# Calculated values of distance to the site's neighbours and density of states near the Fermi level for point defects in crystals that contain tin

The distance to the site's neighbours and density of states near the Fermi level of 18 point defects in crystals that contain tin were computed at the PBEsol level with GPAW. The table below gives the results.

```
crystal,crystal structure,defect,mean distance to neighbours (Å),DOS within 0.4 eV of the Fermi level (states/eV per atom)
Zr10AlGaSn6,P-31m,5% Hf,3.0024,0.62
InAg2Sn,P4/mmm,25% Al,2.9676,0.35
CuAuSn2,P3m1,16.7% In,2.7166,0.34
SiGe3Sn4,P3m1,"25% In, +3% biaxial strain in the (0001) plane",2.7117,0.30
TiSnSe4,–,"4.17% Bi, sheet",2.8875,0.28
SrLiSn,P6_3/mmc,8.33% In,2.9638,0.25
Si4SnC,P3m1,"O-doped, −1.6% biaxial strain in the (0001) plane, cell of 24 atoms",2.4914,0.23
GeSnSe4,–,"25% Sb, sheet",2.7039,0.23
Si3GeSnC3,Cm,16.7% P,2.1719,0.18
Ge3Sn,R3m,25% In,2.5764,0.17
SiGeSn2,P3m1,"Sb-doped, cell of 32 atoms",2.7484,0.17
Si2Ge3Sn2C,R3m,"Bi-doped, cell of 32 atoms",2.7030,0.17
GeSn,Pm,12.5% P,2.5392,0.16
HfSnS4,–,"12.5% Cl, sheet",2.7319,0.16
Ge4Sn,Imm2,6.25% As,2.5234,0.15
Ge3Sn2C,P3m1,"B-doped, cell of 24 atoms",2.0648,0.13
SiGe2Sn,P3m1,11.1% In,2.5597,0.13
Si4Ge3Sn,P3m1,6.25% Al,2.4351,0.10
```

Crystals with a higher density of states near the Fermi level mostly had a larger distance to the site's neighbours as well. O-doped Si4SnC and HfSnS4 with 12.5% Cl went against this tendency. O-doped Si4SnC had the higher density of states near the Fermi level (0.23 states/eV per atom against 0.16 states/eV per atom), yet its distance to the site's neighbours (2.4914 Å) was smaller than that of HfSnS4 with 12.5% Cl (2.7319 Å). A further departure was recorded for Si3GeSnC3 with 16.7% P relative to SiGe2Sn with 11.1% In. Its density of states near the Fermi level was higher (0.18 states/eV per atom against 0.13 states/eV per atom), and its distance to the site's neighbours was nevertheless smaller (2.1719 Å against 2.5597 Å). The 11 crystals that contain germanium had a mean density of states near the Fermi level of 0.17 states/eV per atom. The others had a mean of 0.32 states/eV per atom.